Density of states near the Fermi level, formation energy and mean nearest-neighbour distance in a set of crystals of three elements

Using the unnamed code with PBEsol, we calculated the density of states near the Fermi level, formation energy and mean nearest-neighbour distance for 8 crystals of three elements. The table shows what came out.

```
crystal   structure  DOS within 0.2 eV of the Fermi level (states/eV per atom)  formation energy (eV/atom)  mean nearest-neighbour distance (Å)
Ba3IrO6        C2/m                                                        0.3                     -2.0825                                2.138
Al4CoPt3         R3                                                        0.6                     -0.8731                                2.487
W2Si3Ge        Amm2                                                        0.1                     -0.3253                                2.607
MgSnP        P4/nmm                                                        0.2                     -0.2735                                2.544
LiGa2Ge     Heusler                                                        0.6                     -0.0438                                2.826
Al2RuB6        R-3m                                                        0.4                     -0.0387                                1.942
MnFeCo         P3m1                                                        1.4                      0.0295                                2.399
TiTaNb2        P4mm                                                        1.6                      0.0339                                2.813
```

TiTaNb2 has the highest density of states near the Fermi level here, 1.6 states/eV per atom, while W2Si3Ge has the lowest density of states near the Fermi level, 0.1 states/eV per atom. Crystals with a higher density of states near the Fermi level mostly have a higher formation energy as well. The tendency does not hold everywhere. Compare Ba3IrO6 and W2Si3Ge: the density of states near the Fermi level is 0.3 states/eV per atom for Ba3IrO6 and 0.1 states/eV per atom for W2Si3Ge, while the formation energy is -2.0825 eV/atom for Ba3IrO6 and -0.3253 eV/atom for W2Si3Ge, so the formation energy of Ba3IrO6 is lower.